**Crystals that contain scandium: minimum direct gaps**

Here we list 9 crystals that contain scandium together with their minimum direct gaps. The values are results of LAK calculations that we run in VASP 6.6.1. The column for mean atomic mass comes from the formula alone.

| crystal | structure | mean atomic mass (u) | minimum direct gap (eV) |
|---|---|---|---|
| YSc2Al2N5 | R3m | 30.28 | 1.92 |
| Sc2AlGaO6 | R3 | 28.26 | 5.14 |
| ScNiSb | half-Heusler | 75.14 | 1.32 |
| Ba2ScTaO6 | P4/mmm | 59.66 | 1.79 |
| Sc2O3 | P6/mmm | 27.58 | 2.32 |
| ScInN2 | P-4m2 | 46.95 | 2.40 |
| Sc2O3 | P-3m1 | 27.58 | 4.53 |
| La2ScInO6 | Fm-3m | 53.36 | 3.35 |
| Sc2Hf2InN5 | R-3m | 63.17 | 1.03 |

In most cases, a larger minimum direct gap goes together with a lower mean atomic mass. One departure is seen for La2ScInO6, whose minimum direct gap of 3.35 eV is larger than the 1.92 eV of YSc2Al2N5, while its mean atomic mass of 53.36 u is higher than the 30.28 u of YSc2Al2N5. On average, the minimum direct gap comes to 3.43 eV for the 5 crystals that contain oxygen and to 1.67 eV for the rest.